Listed here are 17 films with (110) faces with their work function, mean nearest-neighbour distance and density of states near the Fermi level, each obtained from a PBEsol calculation in SIESTA 5.4.2.

\begin{tabular}{lrrrrr}
\hline
crystal & crystal structure & film & work function (eV) & mean nearest-neighbour distance (Å) & DOS within 0.2 eV of the Fermi level (states/eV per atom) \\
\hline
Ni4Au2SnSb(110) & – & 9 Å, Sb at the surface & 4.69 & 2.589 & 0.668 \\
Mn2CoAu(110) & P4/mmm & 8.4 Å & 4.54 & 2.499 & 0.584 \\
Ni2Cu(110) & – & 7 Å, Cu at the surface & 4.46 & 2.443 & 1.225 \\
TaAlNiRu(110) & P4mm & 4.2 Å & 4.40 & 2.491 & 0.673 \\
Ni4Au2SnBi(110) & – & 9 Å, Bi at the surface & 4.36 & 2.586 & 0.659 \\
HfFeCo2(110) & – & 9 Å, Fe at the surface & 4.25 & 2.442 & 0.893 \\
Cu(110) & fcc & 6.3 Å & 4.24 & 2.460 & 0.268 \\
Al2InNi3Cu3(110) & – & 12 Å, In at the surface & 4.22 & 2.427 & 0.475 \\
NbInNi2(110) & P4/mmm & 8.9 Å & 4.03 & 2.513 & 0.585 \\
LiAg2Sn(110) & Heusler & 9.3 Å & 4.03 & 2.782 & 0.290 \\
TiCu(110) & P4/nmm & 8.8 Å & 3.99 & 2.512 & 0.798 \\
Li2AgSn(110) & F-43m & 9.3 Å & 3.99 & 2.725 & 0.386 \\
LiMgSn(110) & half-Heusler & 4.5 Å & 3.06 & 2.870 & 0.757 \\
LiLu2Pt(110) & Heusler & 9.6 Å & 2.94 & 2.870 & 0.800 \\
NaBi(110) & P4/mmm & 14.4 Å & 2.85 & 3.292 & 0.482 \\
Ca(110) & – & 10 Å, Ca at the surface & 1.58 & 3.698 & 1.018 \\
Ba2Ca3(110) & – & 10 Å, Ba at the surface & 0.69 & 3.756 & 1.384 \\
\hline
\end{tabular}

As a rule, a larger mean nearest-neighbour distance goes along with a smaller work function in this table. For Ni4Au2SnSb(110) and Al2InNi3Cu3(110), things go the other way: Ni4Au2SnSb(110) leads in mean nearest-neighbour distance with 2.589 Å against 2.427 Å, but its work function is larger, at 4.69 eV compared with 4.22 eV. In the comparison of Mn2CoAu(110) with HfFeCo2(110), we found a further exception. Here Mn2CoAu(110) has the larger mean nearest-neighbour distance (2.499 Å versus 2.442 Å for HfFeCo2(110)), and still its work function is larger (4.54 eV versus 4.25 eV). For the rest of the table the mean work function is 3.29 eV, whereas the 6 crystals that contain nickel average 4.36 eV. The largest work function in the table belongs to Ni4Au2SnSb(110), at 4.69 eV, and the smallest to Ba2Ca3(110), at 0.69 eV.